### Calculated net spin moment per atom and work function of films that contain nickel

The table below gives the net spin moment per atom and work function for 10 films that contain nickel, all of them calculated with r2SCAN in VASP 6.6.1. The crystal structures were relaxed beforehand with PBE.

```
crystal        crystal structure                     film  net moment per atom (μB)  work function (eV)
VNi2S2(10-11)                  –    8 Å, V at the surface                      0.34                3.76
Ni2Pd(10-10)           CdI2 type                    6.9 Å                      0.63                4.70
CoNiPt2(110)                Pmmm                    4.4 Å                      1.03                5.24
CoNiPd(11-20)               P3m1                    6.6 Å                      1.05                4.44
Fe2Ni2Pt(100)                  –   7 Å, Pt at the surface                      1.58                4.78
Fe2Ni3(001)                    –  13 Å, Ni at the surface                      1.60                4.29
Fe2CoNi2(100)                  –   7 Å, Co at the surface                      1.85                4.30
Fe3CoNi2(010)               C2/m                    7.2 Å                      2.01                4.64
Fe3Ni2(110)               I4/mmm                    7.1 Å                      2.04                4.48
Fe2NiRu(110)              P4/mmm                    6.3 Å                      2.15                4.78
```

The net spin moment per atom and the work function show no consistent relation across these crystals. I find a mean net spin moment per atom of 1.87 μB for the 6 crystals that contain iron, and of 0.76 μB for the rest.